For 7 crystals that contain silver I ran r2SCAN calculations in the unnamed code to get the elastic constant C12, elastic constant C13, shear modulus and mean nearest-neighbour distance. The values are in the table.

```
crystal     structure  C12 (GPa)  C13 (GPa)  shear modulus (GPa)  mean nearest-neighbour distance (Å)
AlGaAg2Se4        I-4         51       50.7                17.39                                 2.47
LiAgO          I4/mmm         82       42.8                25.43                                 1.98
Cu3Ag3Sn2       P-6m2         83       83.0                32.83                                 2.79
AlAg        NiAs type         93       64.6                33.27                                 2.79
VAg3           P4/mmm         96       87.8                38.09                                 2.84
ZrTiAg         P4/nmm        108       84.7                42.65                                 2.86
YAgGe           P-62m         49       61.0                56.57                                 2.81
```

On the whole the elastic constant C13 goes up with the mean nearest-neighbour distance, with some exceptions. YAgGe and Cu3Ag3Sn2 do not fit the trend: mean nearest-neighbour distance 2.81 Å against 2.79 Å, yet elastic constant C13 61.0 GPa against 83.0 GPa, so the elastic constant C13 of YAgGe is lower. Similar mean nearest-neighbour distance, different elastic constant C13: VAg3 has 2.84 Å and 87.8 GPa, YAgGe has 2.81 Å and 61.0 GPa.